**Calculated change in volume per atom and distance to the site's neighbours of point defects in crystals that contain silicon**

Below are 8 point defects in crystals that contain silicon. Their change in volume per atom and distance to the site's neighbours come from calculations with PBE in VASP.

| crystal | crystal structure | defect | change in volume (%) | mean distance to neighbours (Å) |
|---|---|---|---|---|
| PtSi | Pnma | 6.25% Ag | 0.7 | 2.730 |
| CoNiSi4 | Pmmn | Mn-doped, cell of 24 atoms | 0.8 | 2.326 |
| Si2GeSn | Pmm2 | V-doped, −2.4% biaxial strain in the (001) plane, cell of 32 atoms | 1.0 | 2.543 |
| Si3Ge7Sn2 | P3m1 | 16.7% In | -0.2 | 2.612 |
| Si3GeSnC3 | Pm | 8.33% B | 0.9 | 2.013 |
| SnSiO4 | Cmmm | B-doped, cell of 24 atoms | 3.5 | 1.949 |
| Ni3Si | Cu3Au type | 4.17% Co | -0.1 | 2.471 |
| SiGe3O8 | P2 | Sb-doped, cell of 24 atoms | 5.8 | 2.078 |

In the table, the change in volume per atom ranges from -0.2 % for Si3Ge7Sn2 with 16.7% In to 5.8 % for Sb-doped SiGe3O8. So Sb-doped SiGe3O8 has the largest change in volume per atom and Si3Ge7Sn2 with 16.7% In the smallest change in volume per atom. There is a trend in the table. Crystals with a larger change in volume per atom tend to have a smaller distance to the site's neighbours. V-doped Si2GeSn and Mn-doped CoNiSi4 go against this trend. The change in volume per atom of V-doped Si2GeSn is larger (1.0 % against 0.8 %). But its distance to the site's neighbours is larger (2.543 Å against 2.326 Å).